**Calculated maximum shift of a host atom and outward shift of the neighbours of silicon vacancies**

Values of maximum shift of a host atom and outward shift of the neighbours were computed with PBE in GPAW for 16 silicon vacancies. They are listed below.

| crystal | crystal structure | defect | max. shift of a host atom (Å) | mean outward shift of neighbours (Å) |
|---|---|---|---|---|
| Si4Ge3 | Cm | Si vacancy (site 2 of 8), cell of 27 atoms | 0.276 | -0.19 |
| SnGeSiC | R3m | Si vacancy, −2% biaxial strain in the (0001) plane, cell of 27 atoms | 0.471 | -0.05 |
| PtRuSiGe | P2_1 | Si vacancy, cell of 31 atoms | 0.464 | -0.06 |
| Si4SnC5 | P3m1 | Si vacancy (site 1 of 4), cell of 29 atoms | 0.403 | 0.35 |
| Ti7NiSi8 | Cm | Si vacancy (site 6 of 6), cell of 31 atoms | 0.281 | -0.02 |
| Si | Ia-3 | Si vacancy, cell of 31 atoms | 1.134 | -0.40 |
| Si3GeO8 | Cmmm | Si vacancy (site 1 of 2), cell of 23 atoms | 0.168 | 0.12 |
| Si5Ge7 | Cm | Si vacancy (site 4 of 5), cell of 35 atoms | 0.378 | -0.25 |
| Si3N4 | Fd-3m | Si vacancy (4-fold site), cell of 27 atoms | 0.324 | 0.31 |
| SiGe | Cm | Si vacancy (site 2 of 6), cell of 35 atoms | 2.267 | -0.60 |
| SiGe7 | P-42m | Si vacancy, −1.5% biaxial strain in the (001) plane, cell of 31 atoms | 0.413 | -0.34 |
| Si3Ge7 | R3m | Si vacancy (site 2 of 3), cell of 29 atoms | 0.431 | -0.28 |
| CoSi | P2_13 | Si vacancy, cell of 31 atoms | 0.087 | -0.02 |
| W4Si7Ge | Amm2 | Si vacancy (site 5 of 5), cell of 23 atoms | 0.152 | -0.03 |
| Si7Ge | Amm2 | Si vacancy (site 3 of 5), cell of 31 atoms | 2.136 | -0.58 |
| Si9Ge | R3m | Si vacancy (site 1 of 9), cell of 29 atoms | 2.113 | -0.59 |

There is a tendency for the outward shift of the neighbours to be smaller in crystals whose maximum shift of a host atom is larger. One exception is the Si vacancy in Si4SnC5. Its maximum shift of a host atom is larger than that of the Si vacancy in W4Si7Ge (0.403 Å against 0.152 Å), but its outward shift of the neighbours, 0.35 Å, is larger than that of the Si vacancy in W4Si7Ge, -0.03 Å. The largest maximum shift of a host atom in the table is that of the Si vacancy in SiGe, 2.267 Å, and the smallest is that of the Si vacancy in CoSi, 0.087 Å.